Outward shift of the neighbours, defect formation energy and maximum shift of a host atom calculated for phosphorus vacancies in crystals that contain phosphorus

This table reports the outward shift of the neighbours, defect formation energy and maximum shift of a host atom of 17 phosphorus vacancies in crystals that contain phosphorus, calculated with PET-OMAD-S using UPET.

| crystal | crystal structure | defect | mean outward shift of neighbours (Å) | defect formation energy (eV) | max. shift of a host atom (Å) |
|---|---|---|---|---|---|
| SrCuP | P6_3/mmc | P vacancy, cell of 23 atoms | 0.23 | 3.724 | 0.2 |
| CuSnPF | P4/mmm | P vacancy, cell of 31 atoms | 0.15 | 0.981 | 1.3 |
| TiP | rock salt | P vacancy, cell of 31 atoms | 0.10 | 2.566 | 0.1 |
| LaRu2P2 | I4/mmm | P vacancy, cell of 24 atoms | 0.02 | 3.827 | 0.0 |
| NiMoP | P-62m | P vacancy (3-fold site), cell of 26 atoms | 0.02 | 3.189 | 0.1 |
| TaNbP2 | Cm | P vacancy (site 2 of 6), cell of 35 atoms | 0.00 | 4.328 | 0.1 |
| Ta2Nb3P5 | P-6m2 | P vacancy (site 3 of 3), cell of 29 atoms | -0.01 | 4.189 | 0.0 |
| Au2PbP2 | Cmcm | P vacancy, cell of 29 atoms | -0.01 | 2.133 | 1.6 |
| Al2In2As3P | Fmm2 | P vacancy, cell of 39 atoms | -0.03 | 2.646 | 0.5 |
| AlGa3P2N2 | P3m1 | P vacancy (next to 3 Al and 1 Ga), +2.4% biaxial strain in the (0001) plane, cell of 31 atoms | -0.11 | 2.234 | 0.2 |
| Ga2AsP | Pm | P vacancy (site 2 of 3), cell of 23 atoms | -0.12 | 2.979 | 0.5 |
| Ga3In4AsP6 | Cm | P vacancy (site 2 of 6), cell of 27 atoms | -0.16 | 2.465 | 0.4 |
| Ga5AsP2N2 | R3m | P vacancy (site 2 of 2), cell of 39 atoms | -0.17 | 2.191 | 0.2 |
| InP | I-4m2 | P vacancy, +2% biaxial strain in the (001) plane, cell of 31 atoms | -0.19 | 1.977 | 0.2 |
| Al2In3AsP4 | Cm | P vacancy (site 2 of 4), cell of 29 atoms | -0.20 | 2.378 | 0.4 |
| GaInAsP | R3m | P vacancy, cell of 27 atoms | -0.20 | 2.048 | 0.4 |
| GaIn3Sb3P | Amm2 | P vacancy, cell of 31 atoms | -0.38 | 1.925 | 0.5 |

With 4.328 eV, the P vacancy in TaNbP2 shows the highest defect formation energy in the table, while the lowest defect formation energy, 0.981 eV, belongs to the P vacancy in CuSnPF. In most cases, a larger maximum shift of a host atom goes together with a lower defect formation energy. Compared with the P vacancy in InP, the P vacancy in Al2In2As3P has a larger maximum shift of a host atom (0.5 Å vs. 0.2 Å) and still a higher defect formation energy (2.646 eV vs. 1.977 eV), contrary to the trend.

All defects are treated as neutral. Their energies are given for atoms exchanged with the pure elements.